# Density, elastic constant C13 and minimum optical phonon frequency of crystals that contain silicon

Listed are 10 crystals that contain silicon with their density, elastic constant C13 and minimum optical phonon frequency, as calculated with SevenNet-l3i5 in SevenNet 0.13.0.

| crystal | structure | density (g/cm³) | C13 (GPa) | min. optical phonon at Γ (cm⁻¹) |
|---|---|---|---|---|
| Si5Ge2C3 | P3m1 | 3.9 | 59 | 35.8 |
| Si5SnC6 | P31m | 4.1 | 82 | 175.7 |
| NbMoSi3C5 | P3m1 | 4.8 | 127 | 36.5 |
| CoMoSi4 | P4/mmm | 5.2 | 165 | 173.5 |
| Si5SnPbC5 | P3m1 | 5.3 | 50 | 32.8 |
| ScTaSi2O8 | I-4m2 | 5.3 | 153 | 137.3 |
| Y2CdSiO6 | R-3 | 5.7 | 55 | 119.5 |
| MgMn2Ni4Si | R-3m | 6.8 | 78 | 89.3 |
| HfSiSnC | P3m1 | 7.2 | 54 | 62.1 |
| TaVSiC | R3m | 8.9 | 180 | 144.7 |

Where the minimum optical phonon frequency is higher, the elastic constant C13 is mostly higher as well. Against this tendency, Y2CdSiO6 has a higher minimum optical phonon frequency than NbMoSi3C5 (119.5 cm⁻¹ against 36.5 cm⁻¹) and still a lower elastic constant C13 (55 GPa against 127 GPa). Averaged over the 6 crystals that contain carbon, the minimum optical phonon frequency is 81.3 cm⁻¹. For the rest it is 129.9 cm⁻¹.